### Comparing effective hole mass, maximum zone-centre phonon frequency without LO shift and band gap across crystals that contain lithium

Here, 9 crystals that contain lithium are listed with their effective hole mass, maximum zone-centre phonon frequency without LO shift and band gap. Each value was computed with PBE in Quantum ESPRESSO 7.5. Band gaps calculated with PBE are usually smaller than measured ones.

```
crystal	structure	hole mass (mₑ)	max. phonon at Γ, no LO shift (cm⁻¹)	band gap (eV)
LiC	Immm	1.856	1896	3.291
NaLiSO4	P6_3	3.215	1180	4.849
LiPN2	I-42d	1.266	1017	3.803
Li7AgO4	P-43m	1.856	607	2.408
KLi6BiO6	R-3m	1.731	553	1.537
Li3Sb	P6_3/mmc	0.432	419	0.501
Li3Bi	P6_3/mmc	0.225	396	0.422
NaLiTa2Se6	R3	0.563	265	0.661
LiPbI3	cubic perovskite	0.143	73	1.418
```

In most cases, a higher maximum zone-centre phonon frequency without LO shift goes with a larger effective hole mass. One exception can be seen when LiC is compared with NaLiSO4. LiC has the higher maximum zone-centre phonon frequency without LO shift, 1896 cm⁻¹ against 1180 cm⁻¹. But its effective hole mass is smaller, 1.856 mₑ against 3.215 mₑ. The maximum zone-centre phonon frequency without LO shift ranges from 73 cm⁻¹ for LiPbI3 to 1896 cm⁻¹ for LiC.